For this part of the report, 7 crystals that contain oxygen were calculated with PBEsol in VASP 6.6.1, and their maximum atomic spin moment and volume per atom are given in the table.

```
crystal,structure,max. spin moment of an atom (μB),volume per atom (Å³)
Ba3Ta2NiO9,P-3m1,1.58,13.282
CrNiBi2O6,R3,2.23,11.551
TiMnNi2O6,R3,2.36,9.384
Ba2CoSe2Cl2O6,Pnnm,2.54,17.385
MnInO3,Cm,3.30,11.448
Sr2FeSO6,Fm-3m,3.50,10.817
V2FeCuO7,C2,3.77,11.695
```

At the top end, the maximum atomic spin moment of V2FeCuO7 was 3.77 μB. At the bottom end was Ba3Ta2NiO9, with a maximum atomic spin moment of 1.58 μB. I looked for a link between volume per atom and maximum atomic spin moment but found none that was clear in these data.